We calculated surface energy and mean nearest-neighbour distance for 17 films that contain tellurium with PET-MAD-S 1.6, using UPET 0.3.1, and put the results in the table below.

```
crystal            crystal structure    film  surface energy (J/m²)  mean nearest-neighbour distance (Å)
PtTe(11-20)                     R-3m   7.9 Å                   0.88                               2.5985
IrTe2(10-10)               CdI2 type  13.6 Å                   0.68                               2.6240
KAlTe2(101)                   I4/mcm   8.0 Å                   0.36                               2.7958
PdTe(10-10)                NiAs type   3.6 Å                   0.35                               2.7205
CdTe(110)                zinc blende   7.0 Å                   0.32                               2.7893
Pb6TeSe2S3(100)                 C2/m  12.8 Å                   0.30                               2.8274
ZnCdTe2(11-20)                   R3m   8.8 Å                   0.28                               2.6573
MgTe(10-10)                 wurtzite   4.0 Å                   0.28                               2.7205
Pb3TeSe2(010)                 P2_1/m   8.8 Å                   0.27                               2.8920
ZnCd2Te3(100)                  I-4m2   4.6 Å                   0.25                               2.6759
Pb5Te2Se2S(11-20)                R3m   4.4 Å                   0.21                               2.8352
Zn2HgTe2Se(11-20)               P3m1   4.3 Å                   0.20                               2.5299
Sc2GeTe4(100)                  I-4m2   5.8 Å                   0.19                               2.7801
Sb2Te3(010)                     Immm   9.4 Å                   0.19                               2.9806
AlAgTe2(11-20)                  P3m1   4.4 Å                   0.15                               2.5856
Ge2BiSbTe5(010)                   Cm  12.1 Å                   0.09                               2.8086
TaTe4(110)                    P4/mcc   9.4 Å                   0.06                               2.8100
```

There's no obvious trend connecting mean nearest-neighbour distance with surface energy in these data. With mean nearest-neighbour distance at 2.5985 Å and 2.5856 Å, PtTe(11-20) and AlAgTe2(11-20) are practically twins there, but not in surface energy, where they have 0.88 J/m² and 0.15 J/m².